## The band gap and mean nearest-neighbour distance of films with (010) faces that contain oxygen

What follows is a table of 9 films with (010) faces that contain oxygen, each given with its band gap and mean nearest-neighbour distance. None of these figures was measured: they come from calculations with PBE, carried out in SIESTA.

\begin{tabular}{lrrrr}
\hline
crystal & crystal structure & film & band gap (eV) & mean nearest-neighbour distance (Å) \\
\hline
Ta2S2O3(010) & – & 13 Å, S at the surface & 0.0 & 2.0293 \\
MgZn2CdO4(010) & Amm2 & 4.0 Å & 0.0 & 1.9748 \\
MgZn3O4(010) & Amm2 & 4.0 Å & 0.0 & 1.9378 \\
BaSrCuO3(010) & Imm2 & 8.1 Å & 0.5 & 2.1500 \\
Ba2LaTaO6(010) & C2/m & 9.1 Å & 2.3 & 2.1707 \\
PtIrO4(010) & Cmmm & 9.7 Å & 0.0 & 1.9835 \\
Sn2SO3(010) & – & 12 Å, S at the surface & 0.0 & 2.1209 \\
VO2(010) & Pnma & 3.9 Å & 0.0 & 1.7886 \\
LiTaO3(010) & Cmcm & 11.3 Å & 0.0 & 1.8903 \\
\hline
\end{tabular}

The mean nearest-neighbour distance ranges from 1.7886 Å for VO2(010) to 2.1707 Å for Ba2LaTaO6(010). Read row by row, the table suggests that the band gap mostly follows the mean nearest-neighbour distance upward.